The table below gives the net spin moment per atom, surface energy and work function of 10 films with (11-20) faces, all calculated with PBEsol in Quantum ESPRESSO 7.5.

| crystal | crystal structure | film | net moment per atom (μB) | surface energy (J/m²) | work function (eV) |
|---|---|---|---|---|---|
| CrAgS2(11-20) | R3m | 5.2 Å | 0.75 | 0.779 | 5.0 |
| CoCu(11-20) | R-3m | 4.9 Å | 0.88 | 2.343 | 4.5 |
| CrSb(11-20) | NiAs type | 5.9 Å | 1.51 | 1.327 | 4.5 |
| TiAlO3(11-20) | R3c | 7.4 Å | 0.20 | 1.540 | 3.8 |
| FeNi(11-20) | R-3m | 8.7 Å | 1.69 | 2.653 | 4.4 |
| MnCdTe2(11-20) | P-3m1 | 8.3 Å | 1.25 | 0.244 | 5.0 |
| ZrCrCN(11-20) | P3m1 | 9.1 Å | 0.13 | 1.321 | 3.0 |
| Cr3Te2Se(11-20) | P-6m2 | 3.8 Å | 1.98 | 0.321 | 4.2 |
| NiCu(11-20) | WC type | 6.2 Å | 0.21 | 2.361 | 4.7 |
| CoAg(11-20) | WC type | 5.3 Å | 0.90 | 1.345 | 4.4 |

As far as this table goes, knowing the work function of a crystal tells you little about its net spin moment per atom.